We computed the density of states near the Fermi level, band gap and density of 11 crystals that contain scandium with PBEsol in Quantum ESPRESSO 7.5. The values are listed below. The mean atomic mass is given for reference. It depends only on the formula and was not computed.

| crystal | structure | DOS within 0.2 eV of the Fermi level (states/eV per atom) | band gap (eV) | mean atomic mass (u) | density (g/cm³) |
|---|---|---|---|---|---|
| Sc6CoTe2 | P-62m | 1.24 | 0.0 | 64.9 | 5.19 |
| Sc2AgSnN4 | P-6m2 | 0.29 | 0.0 | 46.6 | 5.66 |
| ScAu4 | I4/m | 0.27 | 0.0 | 166.6 | 16.10 |
| Sc2CuSiN4 | P-6m2 | 0.47 | 0.0 | 29.7 | 4.32 |
| Sc3NiC4 | Immm | 0.28 | 0.0 | 30.2 | 4.62 |
| ScAg3C | Pm-3m | 0.83 | 0.0 | 76.1 | 7.95 |
| Sc2GaAs2P | P-6m2 | 0.33 | 0.0 | 56.7 | 3.83 |
| YScIr4 | F-43m | 0.62 | 0.0 | 150.5 | 14.73 |
| LiSc | CsCl type | 1.45 | 0.0 | 25.9 | 2.10 |
| Sc3Al3Ga2Ni | P-62m | 0.30 | 0.0 | 46.0 | 4.58 |
| ScNi2Sn | Heusler | 0.64 | 0.0 | 70.3 | 7.94 |

The density is highest for ScAu4 (16.10 g/cm³) and lowest for LiSc (2.10 g/cm³). In most cases, a higher density goes together with a higher mean atomic mass. A comparison of Sc3NiC4 with Sc2GaAs2P runs against this tendency: Sc3NiC4 has a higher density (4.62 g/cm³ against 3.83 g/cm³), and yet its mean atomic mass, 30.2 u, is lower than the 56.7 u of Sc2GaAs2P. The lower density of Sc2GaAs2P comes from the room its atoms take up: the volume per atom is 24.6 Å³, while that of Sc3NiC4 is 10.8 Å³. As density is mean atomic mass over volume per atom, this outweighs the heavier atoms of Sc2GaAs2P.